## Crystals of space group P3m1 that contain carbon: mean nearest-neighbour distance and density

The table below lists 10 crystals of space group P3m1 that contain carbon with their mean nearest-neighbour distance and density, all calculated with PBEsol in VASP.

| crystal | mean nearest-neighbour distance (Å) | density (g/cm³) |
|---|---|---|
| ZrSi5C6 | 1.91 | 3.747 |
| ZrSi3C4 | 1.92 | 3.958 |
| Si6GePb2C7 | 1.98 | 5.616 |
| Ta2SiSnC4 | 2.03 | 8.520 |
| TiCr3Al2C2 | 2.14 | 5.131 |
| TaNb2WC2 | 2.16 | 11.902 |
| HfW2CN2 | 2.16 | 15.298 |
| GeSnPb7C7 | 2.29 | 9.204 |
| V4MoAs4C | 2.38 | 7.486 |
| Hf3TiAl2C2 | 2.39 | 8.778 |

The mean nearest-neighbour distance ranges from 1.91 Å for ZrSi5C6 up to 2.39 Å for Hf3TiAl2C2. There is a general tendency for the mean nearest-neighbour distance to be larger in crystals whose density is higher. Compare HfW2CN2 with Hf3TiAl2C2. Although the density of HfW2CN2 (15.298 g/cm³) is higher than that of Hf3TiAl2C2 (8.778 g/cm³), the mean nearest-neighbour distance of HfW2CN2 (2.16 Å) is smaller than that of Hf3TiAl2C2 (2.39 Å). We see the same kind of departure when comparing TaNb2WC2 with V4MoAs4C. Here TaNb2WC2 has the higher density, 11.902 g/cm³ as opposed to 7.486 g/cm³, and yet its mean nearest-neighbour distance (2.16 Å) is smaller than that of V4MoAs4C (2.38 Å).